Here we turn to 16 point defects in crystals that contain tungsten. Their defect formation energy, maximum shift of a host atom and gap between filled and empty levels, as listed in the table, come from calculations with rev-vdW-DF2 performed in VASP 6.6.1.

```
crystal      crystal structure                                                                 defect  defect formation energy (eV)  max. shift of a host atom (Å)  gap between filled and empty levels (eV)
W3MoSe7S                  P3m1                       S-on-Se antisite (site 7 of 7), cell of 36 atoms                         -0.62                          0.040                                       0.8
WSe2                  P6_3/mmc  W vacancy, −4.5% biaxial strain in the (0001) plane, cell of 23 atoms                          2.78                          0.099                                       0.0
WMoTe4                   P-3m1                                      Te interstitial, cell of 37 atoms                          1.97                          1.900                                       0.4
W2Mo2Te5Se3               P3m1                             Se vacancy (site 2 of 3), cell of 35 atoms                          3.67                          0.039                                       0.2
WMo3Se8                  P-6m2                             Se vacancy (site 1 of 4), cell of 35 atoms                          3.06                          0.094                                       0.7
W4TeSe7                   P3m1                             Se vacancy (site 6 of 7), cell of 35 atoms                          3.21                          0.086                                       0.4
W2Mo2Te7S                   Pm                             W vacancy (10-fold site), cell of 23 atoms                          2.68                          0.429                                       0.0
WMoTe2S2                  P3m1              W-on-Mo antisite (next to 3 S and 3 Te), cell of 36 atoms                          0.41                          0.008                                       0.0
W2TeSe2S                  P3m1                             Se vacancy (site 1 of 2), cell of 23 atoms                          2.98                          0.146                                       0.5
WMoTeS3                   P3m1                                     S-on-Te antisite, cell of 24 atoms                         -1.65                          0.043                                       0.6
WO2                   P6_3/mmc                                       O interstitial, cell of 25 atoms                          2.77                          0.860                                       1.0
WMoSe4                   P-6m2                             Se vacancy (next to 3 W), cell of 23 atoms                          3.09                          0.100                                       0.6
WSeS                        Pm                     W vacancy (next to 2 S and 4 Se), cell of 23 atoms                          4.75                          0.517                                       0.0
WMo3S8                    Pmm2                              S vacancy (site 3 of 4), cell of 23 atoms                          3.36                          0.047                                       0.4
WMo3Te8                  P-6m2                             Te vacancy (site 2 of 4), cell of 35 atoms                          2.33                          1.764                                       0.3
W3Se2S4                     Cm                     W vacancy (next to 5 S and 1 Se), cell of 26 atoms                          6.08                          0.178                                       0.0
```

The maximum shift of a host atom ranges from 0.008 Å for the W-on-Mo antisite in WMoTe2S2 to 1.900 Å for the Te interstitial in WMoTe4. In this set, knowing the defect formation energy of a crystal says little about its maximum shift of a host atom. Similar as they are in defect formation energy (2.78 eV for the W vacancy in WSe2, 2.77 eV for the O interstitial in WO2), these two crystals are far apart in maximum shift of a host atom (0.099 Å and 0.860 Å). A mean maximum shift of a host atom of 0.144 Å holds for the 9 crystals that contain selenium, and one of 0.722 Å for all other entries.